## Density, effective hole mass and mean nearest-neighbour distance computed for crystals of space group I4/mmm that contain oxygen

Listed below are the density, effective hole mass and mean nearest-neighbour distance of 7 crystals of space group I4/mmm that contain oxygen. All values were calculated with PBEsol using Quantum ESPRESSO.

| crystal | density (g/cm³) | hole mass (mₑ) | mean nearest-neighbour distance (Å) |
|---|---|---|---|
| Ba4As2O | 5.294 | 0.269 | 2.8777 |
| Ca4As2O | 3.501 | 0.326 | 2.5480 |
| Sr4As2O | 4.585 | 0.347 | 2.7143 |
| Bi2SeO2 | 9.617 | 0.474 | 2.5062 |
| CaZn2O3 | 5.473 | 0.953 | 2.0749 |
| Ca2PbO4 | 5.559 | 1.304 | 2.1082 |
| Ca2ZrO4 | 3.932 | 1.363 | 2.0806 |

Where the effective hole mass is larger, the mean nearest-neighbour distance is usually smaller. Sr4As2O does not follow this tendency. Compared with Ca4As2O, it has the larger effective hole mass (0.347 mₑ against 0.326 mₑ), but the larger mean nearest-neighbour distance (2.7143 Å against 2.5480 Å). Along Ca4As2O 0.326 mₑ, Sr4As2O 0.347 mₑ, Ba4As2O 0.269 mₑ, where only one element changes down a group, the effective hole mass shows no steady trend. The mean effective hole mass is 0.314 mₑ for the 3 crystals that contain arsenic and 1.024 mₑ for all others in the table.